The maximum zone-centre phonon frequency without LO shift, Debye temperature, minimum optical phonon frequency and volume per atom given here for 20 crystals of space group Immm come from PET-MAD-S 1.6 calculations in UPET 0.3.1.

```
crystal     max. phonon at Γ, no LO shift (cm⁻¹)  elastic Debye temperature (K)  min. optical phonon at Γ (cm⁻¹)  volume per atom (Å³)
Hf2VCN2                                      686                          522.0                            132.4                 11.00
HfTi2CN2                                     679                          671.0                            164.2                 10.53
Y2Sc2InN5                                    616                          643.6                             92.2                 12.97
Ta2NbC3                                      590                          498.5                             60.1                 11.16
ScTi2N3                                      586                          870.7                            224.7                 10.08
Ti3V2N5                                      582                          760.0                            -85.8                  9.17
HfTi2N3                                      561                          619.4                            150.9                 10.32
YSc2N3                                       542                          760.9                            183.2                 12.47
AlRu3                                        389                          488.4                             20.6                 13.51
Cd2HgF6                                      386                          288.7                             81.2                 13.40
BaCa2F6                                      367                          371.6                            110.4                 15.49
Ba3Al2In2                                    302                          184.9                             45.9                 36.69
Al2CuAg2                                     281                          248.1                             68.3                 15.45
TiRu3                                        278                          424.6                            -79.6                 14.08
VMo3                                         250                          422.6                            166.3                 15.07
NbMo3                                        224                          382.3                            149.8                 16.26
Cd5Se4S                                      216                          255.0                             32.1                 22.37
GaIn2S3                                      214                          272.3                            -67.2                 21.18
GaIn2Te2Se                                   134                          201.7                            -82.4                 27.08
Cs3BrCl2                                     114                          125.7                             37.5                 44.65
```

Volume per atom and Debye temperature tend to run opposite ways: a larger volume per atom mostly means a lower Debye temperature. Against this, YSc2N3 has a larger volume per atom than HfTi2N3 (12.47 Å³ against 10.32 Å³) but a higher Debye temperature (760.9 K against 619.4 K). The same reversal holds for VMo3 relative to Cd2HgF6: a larger volume per atom (15.07 Å³ against 13.40 Å³) together with a higher Debye temperature (422.6 K against 288.7 K). The Debye temperature averages 692.5 K among the 7 crystals that contain nitrogen and 320.3 K among the others. A negative phonon frequency in the table represents an imaginary mode, so the structure is unstable in its present form. Some of these crystals exist only on paper, and calculations of this kind do not show whether all of them can be made.